# Crystals that contain calcium, volume per atom and bulk modulus

The table below gives volume per atom and bulk modulus for 9 crystals that contain calcium, all calculated with PET-OMAD-S using UPET 0.3.1.

```
crystal,volume per atom (Å³),bulk modulus (GPa)
Ca2ZnWO6 (P2_1/c),11.56,148.58
Sr3Ca3V4O14 (Cmmm),11.63,165.30
CsCaH3 (cubic perovskite),18.70,23.72
CaHf2W2S6 (P4/mmm),18.89,98.63
Ca2LaPC (P4mm),24.50,46.79
Ca5Br8Cl2 (P4/n),26.52,32.36
Ca2AlSb (Amm2),27.67,39.58
CaLaBi (Cmm2),32.89,37.78
SrCa7 (P-6m2),41.89,16.94
```

Of all entries, Sr3Ca3V4O14 has the highest bulk modulus, at 165.30 GPa, and SrCa7 has the lowest, at 16.94 GPa. As a rule, the higher the bulk modulus, the smaller the volume per atom, although the trend is not strict. Ca2AlSb does not fit the trend. Compared with CsCaH3, its bulk modulus is higher (39.58 GPa against 23.72 GPa), while its volume per atom is larger (27.67 Å³ against 18.70 Å³).